## Computed density and mean nearest-neighbour distance for crystals that contain zinc

This table holds calculated density and mean nearest-neighbour distance for 12 crystals that contain zinc, obtained with PET-MAD-S 1.6 in UPET 0.3.1. The mean atomic mass needed no calculation beyond the formula.

| crystal | density (g/cm³) | mean atomic mass (u) | mean nearest-neighbour distance (Å) |
|---|---|---|---|
| NaZnH3 (cubic perovskite) | 3.1 | 18 | 1.98 |
| ZnSiAs2 (I-42d) | 4.7 | 61 | 2.39 |
| Zn4CdS5 (R3m) | 4.3 | 53 | 2.35 |
| ZnCu2 (I4/mmm) | 8.8 | 64 | 2.50 |
| Zn2CdS3 (P3m1) | 4.4 | 57 | 2.36 |
| MgZnHgTe3 (Imm2) | 5.7 | 112 | 2.73 |
| Zn3Al3SbAs2Se3 (Cm) | 4.5 | 65 | 2.46 |
| ZnAg2SiH8 (P3m1) | 3.2 | 26 | 1.63 |
| ZnPbF4 (Cmc2_1) | 6.9 | 58 | 2.08 |
| ZrZnCu2S4 (I-42m) | 4.3 | 51 | 2.32 |
| ZnGa2S4 (P1) | 3.8 | 48 | 2.27 |
| Y2Mg3Zn5 (Amm2) | 4.7 | 58 | 2.67 |

- A higher mean atomic mass tended to go with a higher density.
- One exception was Zn3Al3SbAs2Se3: its mean atomic mass was higher than that of ZnPbF4 (65 u against 58 u), yet its density was lower (4.5 g/cm³ against 6.9 g/cm³).
- The lower density of Zn3Al3SbAs2Se3 came from the room its atoms occupied: 23.927 Å³ per atom, compared with 13.973 Å³ for ZnPbF4. This outweighed their greater mass.
- A close match in mean atomic mass between ZnCu2 and Zn3Al3SbAs2Se3, 64 u and 65 u, did not carry over to the density, which was 8.8 g/cm³ and 4.5 g/cm³.